### Maximum zone-centre phonon frequency without LO shift and density of crystals that contain silver

For each of 12 crystals that contain silver, the table shows the maximum zone-centre phonon frequency without LO shift and density. These are calculated values (PET-MAD-S 1.6, UPET).

| crystal | max. phonon at Γ, no LO shift (cm⁻¹) | density (g/cm³) |
|---|---|---|
| K2AgWF6 (Fm-3m) | 497.34 | 4.668 |
| Ca3Ag3AsP2 (P-6) | 250.54 | 5.251 |
| Ag2ClF (P4/mmm) | 254.71 | 6.156 |
| BeAgAs (P6_3/mmc) | 581.70 | 6.185 |
| YAg (CsCl type) | 115.64 | 6.815 |
| La2ZnGaAg4 (R-3m) | 146.30 | 8.067 |
| V4Ag5 (I4/mmm) | 330.19 | 8.668 |
| Cu2AgSb (F-43m) | 124.75 | 8.900 |
| TaAgO3 (cubic perovskite) | 544.36 | 9.047 |
| Cu2AgRh (Heusler) | 208.74 | 10.407 |
| AgRu (CsCl type) | 218.76 | 11.394 |
| NaYAg5Ir5 (Cmm2) | 264.37 | 11.945 |

The range of maximum zone-centre phonon frequency without LO shift runs from 115.64 cm⁻¹ for YAg up to 581.70 cm⁻¹ for BeAgAs. Sorting by maximum zone-centre phonon frequency without LO shift leaves the density scattered without a visible pattern.